**Crystals that contain copper: Fermi velocity and density of states near the Fermi level**

Calculated with PBE in FLEUR MaX-R8.1: Fermi velocity and density of states near the Fermi level for 9 crystals that contain copper. The input structures are PBEsol relaxed structures. Mean atomic mass is taken from the formula alone.

| crystal | structure | mean atomic mass (u) | mean Fermi velocity (×10⁵ m/s) | DOS within 0.2 eV of the Fermi level (states/eV per atom) |
|---|---|---|---|---|
| Ga2Cu | antifluorite | 67.7 | 12.4 | 0.307 |
| In2CuAg | P3m1 | 100.3 | 9.2 | 0.352 |
| CuPtS2 | P-3m1 | 80.7 | 5.2 | 0.496 |
| Cu2TeSe | P-6m2 | 83.4 | 6.8 | 0.546 |
| Al2CoCu | P2/m | 44.1 | 4.2 | 0.552 |
| Ta2AlCu | P4/mmm | 113.1 | 3.6 | 0.747 |
| ZrCu2Pd | P4/mmm | 81.2 | 3.6 | 0.794 |
| CuPt2 | CdI2 type | 151.2 | 4.6 | 0.978 |
| Co2CuRu | Imm2 | 70.6 | 2.2 | 1.227 |

Density of states near the Fermi level spans from 0.307 states/eV per atom for Ga2Cu to 1.227 states/eV per atom for Co2CuRu. A higher density of states near the Fermi level generally goes with a lower Fermi velocity here, though not in every case. CuPt2 and Ta2AlCu go against this: CuPt2 has the higher density of states near the Fermi level (0.978 states/eV per atom against 0.747 states/eV per atom) but the higher Fermi velocity (4.6 ×10⁵ m/s against 3.6 ×10⁵ m/s).